Below are the formation energy and net spin moment per atom for 6 crystals of space group P4/nbm. All values are my own calculations, done with PBEsol in VASP 6.6.1.

```
crystal	formation energy (eV/atom)	net moment per atom (μB)
MnFeB	-0.42	0.519
MnNiCl4	-0.61	0.500
MnNiBr4	-0.41	0.500
SrCaRu2O6	-1.90	0.313
LaTiAl2O6	-3.00	0.100
MnNiF4	-1.82	0.500
```

As a rule in this table, a larger net spin moment per atom goes together with a higher formation energy. I note MnFeB against MnNiBr4 as an exception: the net spin moment per atom is 0.519 μB vs. 0.500 μB, so the net spin moment per atom of MnFeB is larger, while its formation energy, -0.42 eV/atom, is lower than the -0.41 eV/atom I get for MnNiBr4.